# Calculated mean nearest-neighbour distance, lattice parameter b and effective electron mass for crystals of space group P2/m that contain nitrogen

The rows hold 7 crystals of space group P2/m that contain nitrogen. Their mean nearest-neighbour distance, lattice parameter b and effective electron mass are calculated values, obtained with r2SCAN in the unnamed code.

| crystal | mean nearest-neighbour distance (Å) | b (Å) | electron mass (mₑ) |
|---|---|---|---|
| Ca3Mg3N4 | 2.1288 | 3.7624 | 0.2 |
| Sc4Al3InN8 | 2.1243 | 3.0784 | 0.3 |
| Sc5InN6 | 2.2397 | 3.2048 | 0.3 |
| Sc4Ga3InN8 | 2.1179 | 3.1207 | 0.2 |
| Mg3Zn3N4 | 1.9648 | 3.4187 | 0.2 |
| Sc4Al2GaInN8 | 2.1485 | 3.0972 | 0.3 |
| La4N3F3 | 2.4335 | 3.9251 | 0.7 |

Where the effective electron mass is larger, the mean nearest-neighbour distance is mostly larger too. Sc4Al3InN8 breaks the tendency. With 0.3 mₑ, its effective electron mass is larger than the 0.2 mₑ of Ca3Mg3N4. Its mean nearest-neighbour distance of 2.1243 Å is smaller than the 2.1288 Å of Ca3Mg3N4. The mean nearest-neighbour distance of La4N3F3 is the largest here, at 2.4335 Å. That of Mg3Zn3N4 is the smallest, at 1.9648 Å. Whether each of these crystals can be made is not shown by such calculations. Some are purely hypothetical.